None of the values below were measured. The mean nearest-neighbour distance and minimum direct gap of these 9 crystals of three elements were calculated with revPBE+D3 in GPAW 26.7.0.

| crystal | mean nearest-neighbour distance (Å) | minimum direct gap (eV) |
|---|---|---|
| SiPbC2 (P6_3mc) | 1.977 | 0.8 |
| GaSBr (Pmmn) | 2.476 | 1.5 |
| Cd4SeS3 (P3m1) | 2.538 | 1.0 |
| SiSnC2 (P6_3mc) | 1.958 | 2.3 |
| GeSiC2 (P6_3mc) | 1.915 | 3.6 |
| MgSnO2 (P4mm) | 2.072 | 1.9 |
| Cd2TeS (P3m1) | 2.599 | 0.2 |
| AgAsS2 (R-3m) | 2.630 | 1.1 |
| GaAlP2 (Pmc2_1) | 2.372 | 1.7 |

By and large, the larger the minimum direct gap, the smaller the mean nearest-neighbour distance. Not every pair fits. With a minimum direct gap of 1.5 eV, GaSBr is ahead of SiPbC2 at 0.8 eV, but its mean nearest-neighbour distance of 2.476 Å is larger than the 1.977 Å of SiPbC2. On average, the minimum direct gap comes to 1.0 eV for the 4 crystals that contain sulfur, and to 2.1 eV for the rest.